**Crystals that contain boron compared by density of states near the Fermi level and mean nearest-neighbour distance**

Calculations with GFN1-xTB, run in tblite 0.8.0, supplied the density of states near the Fermi level and mean nearest-neighbour distance of the 8 crystals that contain boron collected in the table below.

| crystal | structure | DOS within 0.2 eV of the Fermi level (states/eV per atom) | mean nearest-neighbour distance (Å) |
|---|---|---|---|
| AlB4As5 | R3m | 0.058 | 2.080 |
| AlB3P4 | Imm2 | 0.141 | 1.955 |
| GaB4As2N3 | R3m | 0.018 | 1.696 |
| BP | WC type | 0.415 | 2.234 |
| B3SbN4 | Imm2 | 0.314 | 1.460 |
| B5As2N3 | R3m | 0.023 | 1.680 |
| BN | WC type | 0.332 | 1.831 |
| B3SbN4 | Pmm2 | 0.322 | 1.459 |

Knowing the mean nearest-neighbour distance of a crystal here says little about its density of states near the Fermi level, as the two do not follow each other in any clear way.